The table lists elastic constant C13, linear thermal expansion coefficient at 300 K, Grüneisen parameter and heat capacity at 300 K for 8 crystals of space group P-4m2, all computed with PET-OMAD-S in UPET 0.3.1.

| crystal | C13 (GPa) | linear thermal expansion at 300 K (×10⁻⁶/K) | Grüneisen parameter at 300 K | isobaric heat capacity at 300 K (J/(K·mol of atoms)) |
|---|---|---|---|---|
| Y3GaN4 | 113 | 2.48 | 0.42 | 19.97 |
| YGaN2 | 106 | 2.75 | 0.50 | 19.68 |
| GaAl3N4 | 148 | 3.44 | 0.79 | 16.09 |
| Al3GaSb4 | 35 | 3.52 | 0.38 | 23.05 |
| MgCd3Te4 | 34 | 5.46 | 0.54 | 24.21 |
| ZnHgSe2 | 48 | 5.50 | 0.59 | 24.07 |
| Ga3AlAs4 | 48 | 5.81 | 0.67 | 23.14 |
| SiGe2Pb | 40 | 7.41 | 0.82 | 23.31 |

The highest elastic constant C13 belongs to GaAl3N4 (148 GPa) and the lowest to MgCd3Te4 (34 GPa). Crystals with a higher elastic constant C13 mostly have a lower heat capacity at 300 K. One exception is ZnHgSe2. Its elastic constant C13 is higher than that of Al3GaSb4 (48 GPa vs 35 GPa), but its heat capacity at 300 K is higher (24.07 J/(K·mol of atoms) vs 23.05 J/(K·mol of atoms)). The elastic constant C13 averages 122 GPa over the 3 crystals that contain nitrogen and 41 GPa over the rest.